This report covers 15 point defects in crystals that contain sulfur. For each of them I calculated the change in volume per atom and density of states near the Fermi level with PBE in VASP 6.6.1, and the table gives the values.

| crystal | crystal structure | defect | change in volume (%) | DOS within 0.4 eV of the Fermi level (states/eV per atom) |
|---|---|---|---|---|
| Ti4TeS3 | P-6m2 | 6.25% W | −0.4 | 0.73 |
| Co3S4 | Fd-3m | 16.7% Mn | 2.4 | 0.66 |
| Cs2BaHfS4 | P-3m1 | Sc-doped, cell of 32 atoms | −4.0 | 0.63 |
| ZrWS2 | Pmm2 | 25% Se | 3.6 | 0.61 |
| MnS | rock salt | Se-doped, cell of 32 atoms | 1.1 | 0.53 |
| CuS2 | Pa-3 | 6.25% Te | 3.3 | 0.51 |
| Hf2S | P6_3/mmc | Ta-doped, cell of 24 atoms | −1.1 | 0.49 |
| Pd2Te2SeS | Pm | Cl-doped, cell of 24 atoms | 0.8 | 0.45 |
| Ti3SeS2 | P-6m2 | Mn-doped, cell of 24 atoms | 0.2 | 0.44 |
| NbSnS2 | P6_3/mmc | Ga-doped, cell of 32 atoms | −0.5 | 0.36 |
| Hf2CS | R-3m | Br-doped, cell of 28 atoms | 1.7 | 0.33 |
| Hg5Te4S | R3m | 25% Cl | 0.4 | 0.25 |
| Li2Mg3As2S | P4/mmm | I-doped, cell of 32 atoms | 3.2 | 0.16 |
| CuAsS | Pnma | Ag-doped, cell of 24 atoms | 2.4 | 0.11 |
| TaCuS2 | P6_3mc | Zr-doped, cell of 32 atoms | 1.3 | 0.10 |

The density of states near the Fermi level ranges from 0.10 states/eV per atom for Zr-doped TaCuS2 to 0.73 states/eV per atom for Ti4TeS3 with 6.25% W. Knowing the change in volume per atom of a crystal here tells me little about its density of states near the Fermi level.